The table below lists the density, band gap and formation energy of 9 crystals that contain magnesium, all calculated with LAK in VASP.

| crystal | structure | density (g/cm³) | band gap (eV) | formation energy (eV/atom) |
|---|---|---|---|---|
| Mg2P2O7 | C2/m | 3.2 | 6.36 | -2.8500 |
| Mg4TeS3 | Cm | 2.6 | 2.66 | -1.4611 |
| Mg6Te5Se | C2/m | 4.6 | 1.00 | -0.8510 |
| MgPb3S4 | Pm-3m | 6.1 | 0.60 | -0.8327 |
| LiMgN | half-Heusler | 2.5 | 3.32 | -0.7577 |
| Na2MgPb | P6_3/mmc | 3.9 | 0.00 | -0.1694 |
| MgCuN | half-Heusler | 5.0 | 0.00 | -0.0445 |
| MgAgN | half-Heusler | 5.7 | 0.00 | 0.2663 |
| MgAuN | half-Heusler | 8.9 | 0.00 | 0.4066 |

The density ranges from 2.5 g/cm³ for LiMgN up to 8.9 g/cm³ for MgAuN. The density and the band gap tend to move in opposite directions: a higher density mostly goes with a smaller band gap. The trend does not hold for MgPb3S4 and Na2MgPb. Although the density of MgPb3S4 is higher (6.1 g/cm³ against 3.9 g/cm³), its band gap of 0.60 eV is larger than the 0.00 eV of Na2MgPb. Consider MgCuN 5.0 g/cm³, MgAgN 5.7 g/cm³, MgAuN 8.9 g/cm³. Here a single element moves down its group, and with each step the density becomes larger.